# Crystals that contain cadmium: shear modulus and volume per atom

For 19 crystals that contain cadmium, the table gives the shear modulus and volume per atom obtained from MACE-MPA-0 calculations in MACE.

```
crystal,structure,shear modulus (GPa),volume per atom (Å³)
MgCdS2,I-42d,16,24.61
MgCdS2O8,Amm2,29,12.48
CdCu3O4,P3m1,14,12.80
ZnCdSn4O10,Amm2,44,14.10
ZnCdHg2S4,P-42m,18,24.98
Zn5CdTeS5,P3m1,20,22.29
CdSnPb4Te6,P-3m1,16,33.77
Cd2GeSnAsP3,Pm,14,25.91
MnZn2CdO4,Pm,29,13.91
MgZn4Cd3O8,P3m1,29,13.99
Cd2As2O7,Fd-3m,88,11.22
CdCoAs,P4/nmm,10,16.96
LiCdPO4,I-4,22,13.82
MgCdS2,P-3m1,22,19.50
CdCoO2,Pmmm,53,12.18
NaCdSi,P4/nmm,14,24.20
MgCdGeSnO6,R3,83,11.32
Zn2CdCuO4,Pm,26,13.26
Cd3Ni2Ag2Sn3,Pm,20,20.58
```

Taken over the whole table, a lower shear modulus is mostly found together with a larger volume per atom. With a volume per atom of 19.50 Å³, MgCdS2 (P-3m1) exceeds CdCu3O4 (12.80 Å³) in this respect, yet the shear modulus of MgCdS2 (P-3m1), 22 GPa, is higher than that of CdCu3O4, 14 GPa.

Averaged over the 10 crystals that contain oxygen, the shear modulus comes to 42 GPa. For the others the mean is 17 GPa. Among these crystals, Cd2As2O7 has the highest shear modulus, at 88 GPa, while CdCoAs has the lowest, at 10 GPa.